## Density of states near the Fermi level, maximum shift of a host atom and outward shift of the neighbours of point defects in crystals that contain titanium from calculation

The following table gives density of states near the Fermi level, maximum shift of a host atom and outward shift of the neighbours for 6 point defects in crystals that contain titanium. The values were obtained with PBEsol, as implemented in VASP 6.6.1.

```
crystal    crystal structure                                                                defect  DOS within 0.4 eV of the Fermi level (states/eV per atom)  max. shift of a host atom (Å)  mean outward shift of neighbours (Å)
HfTi2CN2                I4mm                                          Hf vacancy, cell of 29 atoms                                                       0.27                           0.13                                  0.09
ZrTi3C3N                 R3m                            Ti vacancy (site 3 of 3), cell of 31 atoms                                                       0.22                           0.10                                  0.08
TiCoNiSi6               P3m1            Si vacancy (next to 1 Co, 3 Ni and 6 Si), cell of 35 atoms                                                       0.37                           0.07                                 -0.02
Ti2GaC              P6_3/mmc                                   Ti-on-Ga antisite, cell of 32 atoms                                                       0.50                           0.06                                  0.01
TiH2                  I4/mmm  H vacancy, +1.6% biaxial strain in the (001) plane, cell of 23 atoms                                                       0.37                           0.06                                 -0.02
TiTaSi4                 Amm2                                   Ti-on-Ta antisite, cell of 30 atoms                                                       0.38                           0.04                                 -0.03
```

- The largest maximum shift of a host atom belongs to the Hf vacancy in HfTi2CN2 (0.13 Å). The smallest belongs to the Ti-on-Ta antisite in TiTaSi4 (0.04 Å).
- The maximum shift of a host atom and the outward shift of the neighbours tend to rise together: a larger maximum shift of a host atom usually comes with a larger outward shift of the neighbours.
- The tendency fails for the Si vacancy in TiCoNiSi6 and the Ti-on-Ga antisite in Ti2GaC. Although the Si vacancy in TiCoNiSi6 has the larger maximum shift of a host atom, 0.07 Å against 0.06 Å, its outward shift of the neighbours of -0.02 Å is smaller than the 0.01 Å of the Ti-on-Ga antisite in Ti2GaC.
- A mean maximum shift of a host atom of 0.10 Å is found for the 3 crystals that contain carbon, against 0.06 Å for the remaining ones.